Below are substitution energy, density of states near the Fermi level and maximum atomic spin moment of 9 point defects in crystals that contain iron, calculated with r2SCAN+rVV10 using the unnamed plane-wave code.

| crystal | crystal structure | defect | substitution energy (eV) | DOS within 0.4 eV of the Fermi level (states/eV per atom) | max. spin moment of an atom (μB) |
|---|---|---|---|---|---|
| Fe3Ge | Fm-3m | Ni-doped, cell of 32 atoms | -0.651 | 0.70 | 2.744 |
| Fe | fcc | Ge-doped, cell of 27 atoms | -0.553 | 0.81 | 2.893 |
| FeNi3 | Cu3Au type | Zn-doped, cell of 32 atoms | -0.128 | 0.56 | 3.192 |
| GaFe3 | Fm-3m | Co-doped, cell of 32 atoms | -0.097 | 0.74 | 2.720 |
| MnAl2FeRh4 | P4/mmm | Mg-doped, cell of 32 atoms | 0.012 | 0.20 | 3.908 |
| FeGe2 | I4/mcm | As-doped, cell of 24 atoms | 0.034 | 0.41 | 2.010 |
| AlFeCo2 | Heusler | Mn-doped, cell of 32 atoms | 0.621 | 0.29 | 3.338 |
| FePt3 | P4/mmm | Ni-doped, cell of 32 atoms | 0.922 | 0.76 | 3.600 |
| Fe2B | I4/mcm | C-doped, cell of 24 atoms | 1.779 | 0.46 | 2.509 |

Across these crystals, knowing the density of states near the Fermi level says little about the maximum atomic spin moment. Maximum atomic spin moment ranges from 2.010 μB for As-doped FeGe2 up to 3.908 μB for Mg-doped MnAl2FeRh4.

The energies assume neutral defects and atoms exchanged with the pure elements.